For 17 crystals of four elements, the mean nearest-neighbour distance and density below were calculated with LDA in SIESTA. The mean atomic mass follows directly from the formula and is not a calculated value. As a rule, LDA volumes are slightly below measured ones, so LDA densities are slightly above.

| crystal | structure | mean atomic mass (u) | mean nearest-neighbour distance (Å) | density (g/cm³) |
|---|---|---|---|---|
| Ca2CuCl2O2 | I4/mmm | 35 | 2.28 | 3.9 |
| CuTeCN | P6_3mc | 54 | 1.57 | 4.0 |
| AlIn2SbAs2 | I-4m2 | 88 | 2.59 | 5.3 |
| MgZn2CdO4 | P3m1 | 41 | 1.97 | 5.5 |
| MgCd2CoO4 | P3m1 | 47 | 2.01 | 5.8 |
| GaIn4As4N | Imm2 | 84 | 2.46 | 5.9 |
| CaCuSn2O4 | P4mm | 51 | 2.10 | 5.9 |
| Zn4SnTe4Se | P4mm | 97 | 2.71 | 6.4 |
| GeSnCO | P3m1 | 55 | 2.02 | 6.5 |
| Hf2Si3GeC4 | R3m | 56 | 1.99 | 7.0 |
| Al6Cu4IrRu | P2/m | 59 | 2.48 | 7.2 |
| Bi2Sb2Te5Se | Cm | 138 | 3.04 | 7.3 |
| Ba2ZrPbO6 | P4/mmm | 67 | 2.25 | 7.5 |
| SnPb4Se3S2 | R-3m | 125 | 2.96 | 7.8 |
| Ni2Pt2SiGe3 | Pm | 94 | 2.38 | 11.0 |
| CoPtIr2Si4 | Pm | 94 | 2.34 | 11.6 |
| CoPdPtW | Pmmm | 136 | 2.63 | 16.8 |

The largest mean nearest-neighbour distance belongs to Bi2Sb2Te5Se, at 3.04 Å, and the smallest mean nearest-neighbour distance to CuTeCN, at 1.57 Å. As a tendency, the mean nearest-neighbour distance is larger where the mean atomic mass is higher. Hf2Si3GeC4 breaks this tendency: its mean atomic mass is higher than that of Ca2CuCl2O2 (56 u against 35 u), yet its mean nearest-neighbour distance is smaller (1.99 Å against 2.28 Å). Likewise, CoPtIr2Si4 has a higher mean atomic mass than Al6Cu4IrRu, 94 u compared with 59 u, and still its mean nearest-neighbour distance is smaller, 2.34 Å compared with 2.48 Å.